**A table of mean nearest-neighbour distances for crystals of space group P6_3mc**

We calculated the mean nearest-neighbour distances for 9 crystals of space group P6_3mc and collected the results in the table below. The method was PET-OMat-S, and the program was UPET. Note for beginners: the mean atomic mass was obtained from the chemical formula alone, not from the calculations.

\begin{tabular}{lrr}
\hline
crystal & mean atomic mass (u) & mean nearest-neighbour distance (Å) \\
\hline
VAlO4 & 23.65 & 1.735 \\
CdHClO & 41.22 & 1.753 \\
AgGeN & 64.84 & 2.245 \\
AgSnN & 80.20 & 2.373 \\
AgPbN & 109.69 & 2.415 \\
La4NiS6O & 68.56 & 2.519 \\
MgCdSe2 & 73.66 & 2.623 \\
K6ZnS4 & 38.93 & 2.844 \\
KMgSb & 61.72 & 3.078 \\
\hline
\end{tabular}

We looked for a trend between the mean nearest-neighbour distance and the mean atomic mass and did not find one in this table. We then looked at a series in which one element moved down its group while the rest stayed the same: AgGeN 2.245 Å, AgSnN 2.373 Å, AgPbN 2.415 Å. Here the mean nearest-neighbour distance rose each time. The largest mean nearest-neighbour distance in the table belonged to KMgSb, with 3.078 Å, and the smallest to VAlO4, with 1.735 Å.